## Worked example: the mean nearest-neighbour distance, Drude plasma energy, product of resistivity and mean free path and Fermi velocity of crystals of the CsCl type

For 10 crystals of the CsCl type, the mean nearest-neighbour distance, Drude plasma energy, product of resistivity and mean free path and Fermi velocity were computed with PW91. The program used was VASP. The table summarises the results.

<table>
<tr><th>crystal</th><th>mean nearest-neighbour distance (Å)</th><th>Drude plasma energy (eV)</th><th>resistivity × mean free path (×10⁻¹⁶ Ω m²)</th><th>mean Fermi velocity (×10⁵ m/s)</th></tr>
<tr><td>TiFe</td><td>2.5551</td><td>3.70</td><td>19.766</td><td>4.1</td></tr>
<tr><td>AlCo</td><td>2.4689</td><td>3.99</td><td>17.052</td><td>2.9</td></tr>
<tr><td>MnAu</td><td>2.7822</td><td>6.91</td><td>8.216</td><td>5.6</td></tr>
<tr><td>AlNi</td><td>2.5044</td><td>7.17</td><td>7.365</td><td>7.0</td></tr>
<tr><td>GaNi</td><td>2.5285</td><td>7.09</td><td>7.203</td><td>6.8</td></tr>
<tr><td>TaMo</td><td>2.8005</td><td>7.90</td><td>6.894</td><td>7.7</td></tr>
<tr><td>AlFe</td><td>2.4882</td><td>5.71</td><td>6.119</td><td>3.1</td></tr>
<tr><td>AlRu</td><td>2.6037</td><td>7.68</td><td>5.636</td><td>5.4</td></tr>
<tr><td>TaNb</td><td>2.8778</td><td>8.86</td><td>4.087</td><td>5.2</td></tr>
<tr><td>TaV</td><td>2.7463</td><td>8.08</td><td>3.901</td><td>4.1</td></tr>
</table>

The mean nearest-neighbour distance ranges from 2.4689 Å for AlCo to 2.8778 Å for TaNb. There is a general tendency for the Drude plasma energy to be higher where the mean nearest-neighbour distance is larger. The trend does not hold for TiFe and AlNi. Although the mean nearest-neighbour distance of TiFe is larger (2.5551 Å compared with 2.5044 Å), its Drude plasma energy of 3.70 eV is lower than the 7.17 eV of AlNi.